### Table of films with (11-20) faces with band gap, ionisation energy and electron affinity

We tabulate the band gap, ionisation energy and electron affinity for 12 films with (11-20) faces. Every entry was calculated. The method is PBE, and the program is GPAW 26.7.0. A separate relaxation with PBEsol gave the crystal structures.

| crystal | crystal structure | film | band gap (eV) | ionisation energy (eV) | electron affinity (eV) |
|---|---|---|---|---|---|
| Ga2SbP(11-20) | P3m1 | 4.1 Å | 1.561 | 5.163 | 3.6 |
| NaBiS2(11-20) | – | 8 Å, Bi at the surface | 1.810 | 4.748 | 2.9 |
| InAlN2(11-20) | R3m | 4.9 Å | 0.549 | 4.881 | 4.3 |
| MgTiIn2N4(11-20) | P-6m2 | 7.0 Å | 0.807 | 4.654 | 3.8 |
| AlIn2As3(11-20) | P3m1 | 6.3 Å | 0.440 | 4.969 | 4.5 |
| HfSiC2(11-20) | R3m | 6.6 Å | 0.800 | 3.792 | 3.0 |
| Al3InN4(11-20) | P3m1 | 8.0 Å | 1.426 | 5.321 | 3.9 |
| AlGaSbP(11-20) | R3m | 8.2 Å | 0.888 | 5.016 | 4.1 |
| Al3GaO6(11-20) | R-3 | 7.3 Å | 3.076 | 7.276 | 4.2 |
| Al2PN(11-20) | P3m1 | 8.6 Å | 1.123 | 5.018 | 3.9 |
| CdZnS2(11-20) | R3m | 5.9 Å | 2.135 | 5.947 | 3.8 |
| InAuTe2(11-20) | R3m | 4.5 Å | 1.379 | 5.105 | 3.7 |

The ionisation energy ranges from 3.792 eV to 7.276 eV. The low end is HfSiC2(11-20). The high end is Al3GaO6(11-20). Crystals with a larger band gap mostly have a higher ionisation energy as well. This is a tendency, not a strict rule. Compare NaBiS2(11-20) with Al2PN(11-20). The band gap is larger for NaBiS2(11-20), at 1.810 eV against 1.123 eV. The ionisation energy of NaBiS2(11-20), 4.748 eV, is nevertheless lower than that of Al2PN(11-20), 5.018 eV. Compare also MgTiIn2N4(11-20) with AlIn2As3(11-20). The band gap is larger for MgTiIn2N4(11-20), at 0.807 eV against 0.440 eV. The ionisation energy does not follow. For MgTiIn2N4(11-20) it is 4.654 eV, and for AlIn2As3(11-20) it is 4.969 eV, so it is lower for MgTiIn2N4(11-20). Consider the 3 crystals that contain gallium. On average their ionisation energy is 5.818 eV. The other crystals average 4.937 eV.